# Point defects in crystals that contain ruthenium: defect formation energy, maximum shift of a host atom and outward shift of the neighbours

For 13 point defects in crystals that contain ruthenium, we calculated the defect formation energy, maximum shift of a host atom and outward shift of the neighbours with PBE, using VASP 6.6.1. The results are collected in the table that follows.

| crystal | crystal structure | defect | defect formation energy (eV) | max. shift of a host atom (Å) | mean outward shift of neighbours (Å) |
|---|---|---|---|---|---|
| TaRuN | P4/nmm | N vacancy, cell of 23 atoms | 1.4 | 0.20 | -0.06 |
| PdRuSi4 | R-3m | Pd vacancy, cell of 23 atoms | 2.0 | 0.53 | -0.06 |
| TaRu3 | Cu3Au type | Ru-on-Ta antisite, cell of 32 atoms | 0.6 | 0.06 | -0.06 |
| NbAlRu2 | P4/mmm | Ru vacancy, cell of 31 atoms | 2.2 | 0.10 | -0.04 |
| Ru4Si3Ge | R3 | Ru-on-Ge antisite, cell of 32 atoms | 2.1 | 0.24 | -0.03 |
| RuMo | WC type | Ru vacancy, cell of 35 atoms | 2.9 | 0.05 | -0.01 |
| Ir2RuWO8 | Pmmm | Ru-on-Ir antisite (site 1 of 2), cell of 24 atoms | -0.9 | 0.06 | 0.00 |
| NiRuSi2 | Pmn2_1 | Ru-on-Ni antisite, cell of 32 atoms | 0.4 | 0.11 | 0.02 |
| RuSi | CsCl type | Si-on-Ru antisite, cell of 32 atoms | 2.9 | 0.04 | 0.04 |
| NbRu3O8 | Cmmm | Ru vacancy (site 2 of 2), cell of 23 atoms | 2.4 | 0.22 | 0.07 |
| RuSbAs | Pmn2_1 | Sb-on-As antisite, −1% biaxial strain in the (010) plane, cell of 24 atoms | 0.5 | 0.14 | 0.10 |
| IrRuMo2O8 | Cmmm | Mo vacancy, cell of 23 atoms | 3.6 | 0.37 | 0.15 |
| RuOsAs4 | P2/m | As vacancy (next to 1 As, 1 Os and 2 Ru), cell of 23 atoms | 3.4 | 0.28 | 0.17 |

There is no evident pattern connecting the maximum shift of a host atom with the defect formation energy among these crystals. No crystal here exceeds the Pd vacancy in PdRuSi4 in maximum shift of a host atom, which reaches 0.53 Å, and none falls below the Si-on-Ru antisite in RuSi, at 0.04 Å. These defects carry no charge, and their energies are calculated for atoms exchanged with the pure elements.